We calculated the density, Debye temperature, Young's modulus and maximum zone-centre phonon frequency without LO shift of 13 crystals that contain hafnium with SevenNet-l3i5. The runs were done in SevenNet 0.13.0. The table below collects the results.

| crystal | structure | density (g/cm³) | elastic Debye temperature (K) | Young's modulus (GPa) | max. phonon at Γ, no LO shift (cm⁻¹) |
|---|---|---|---|---|---|
| HfSiN2O | Cc | 5.4 | 406.56 | 133.31 | 946 |
| ZrHf3O8 | P1 | 8.8 | 465.39 | 232.98 | 733 |
| HfGeS4 | I4_1/a | 5.3 | 298.98 | 83.73 | 361 |
| Hf3Mo2N5 | Immm | 11.7 | 356.17 | 182.64 | 570 |
| HfGeO4 | Pc | 8.1 | 496.95 | 230.17 | 757 |
| Hf3Ti5N8 | P4mm | 8.7 | 573.01 | 321.58 | 567 |
| SrHf2PbO6 | Fm-3m | 8.7 | 437.88 | 227.04 | 821 |
| KLaHf2O6 | Pmm2 | 7.4 | 438.82 | 193.95 | 740 |
| Zr2Hf4C3N3 | Pm | 10.9 | 507.02 | 344.85 | 641 |
| HfWO5 | Cc | 8.2 | 360.67 | 135.11 | 916 |
| ZrHfN2 | P4/mmm | 10.3 | 497.03 | 313.10 | 513 |
| NaLaHf2O6 | P4/mmm | 7.4 | 457.21 | 208.58 | 759 |
| HfRuPb2O6 | C2/m | 9.8 | 299.80 | 121.55 | 787 |

The Young's modulus spans from 83.73 GPa for HfGeS4 to 344.85 GPa for Zr2Hf4C3N3. A higher Debye temperature usually goes with a higher Young's modulus in this set. Compare HfSiN2O with Hf3Mo2N5. The Debye temperature is higher for HfSiN2O (406.56 K against 356.17 K). The Young's modulus is lower for HfSiN2O (133.31 GPa against 182.64 GPa). The 3 crystals that contain zirconium have a mean Young's modulus of 296.98 GPa. The remaining crystals average 183.77 GPa.